# Crystals that contain aluminium: volume per atom, density of states near the Fermi level and formation energy

The table lists volume per atom, density of states near the Fermi level and formation energy for 11 crystals that contain aluminium, calculated with PBE in SIESTA.

| crystal | volume per atom (Å³) | DOS within 0.2 eV of the Fermi level (states/eV per atom) | formation energy (eV/atom) |
|---|---|---|---|
| Al4Pt (Ccce) | 17.9 | 0.38 | −0.361 |
| AlAuS2 (C2/m) | 18.3 | 0.10 | −0.481 |
| Al2NiCu4Ag (R3m) | 13.1 | 0.32 | −0.158 |
| AlPt (P2_13) | 15.0 | 0.18 | −1.073 |
| Al2CuPt (P3m1) | 15.0 | 0.38 | −0.249 |
| AlCu (NiAs type) | 15.8 | 0.45 | 0.015 |
| La2Al3Pb (Pmm2) | 26.9 | 0.43 | −0.436 |
| MnZnAlCu (P4mm) | 13.1 | 0.45 | −0.208 |
| Al4Ni3Cu2Ir (P3m1) | 14.1 | 0.53 | −0.360 |
| AlGaSbP3 (P3m1) | 24.4 | 0.29 | −0.146 |
| Al2CoRu (P4/mmm) | 12.7 | 0.59 | −0.620 |

Density of states near the Fermi level and formation energy show no consistent connection in these data. With PBE, volumes are usually slightly overestimated and densities correspondingly slightly underestimated.